Each row holds one of 10 crystals of space group Cmmm that contain fluorine. The columns give the formation energy, maximum atomic spin moment and volume per atom, calculated with PBE+U in VASP.

| crystal | formation energy (eV/atom) | max. spin moment of an atom (μB) | volume per atom (Å³) |
|---|---|---|---|
| Rb4Mn3CdF12 | -2.95 | 4.7 | 16.6 |
| RbV2F7 | -3.19 | 1.9 | 13.8 |
| Li5VF8 | -3.17 | 1.9 | 10.5 |
| NaV2F7 | -3.15 | 1.9 | 13.0 |
| Ni5AgF12 | -2.17 | 1.8 | 12.1 |
| KV2F7 | -3.21 | 1.9 | 13.4 |
| CsCo2F7 | -2.36 | 3.2 | 17.3 |
| Cs2RbCrF7 | -2.97 | 2.0 | 20.4 |
| K4MgFe3F12 | -3.00 | 3.8 | 14.4 |
| Rb4ZnCo3F12 | -2.66 | 2.8 | 14.6 |

Cs2RbCrF7 has the largest volume per atom, with 20.4 Å³. Li5VF8 has the smallest, with 10.5 Å³. A larger maximum atomic spin moment tends to go with a larger volume per atom. The rule does not hold for every pair. K4MgFe3F12 and Cs2RbCrF7 form an exception. The maximum atomic spin moment of K4MgFe3F12 is 3.8 μB, against 2.0 μB for Cs2RbCrF7. The volume per atom of K4MgFe3F12 is 14.4 Å³, which is smaller than the 20.4 Å³ of Cs2RbCrF7. Consider the series NaV2F7 13.0 Å³, KV2F7 13.4 Å³, RbV2F7 13.8 Å³. One element moves down its group, and the volume per atom rises at every step. Split the table by whether the crystals contain vanadium. The 4 that do have a mean volume per atom of 12.7 Å³. The others average 15.9 Å³.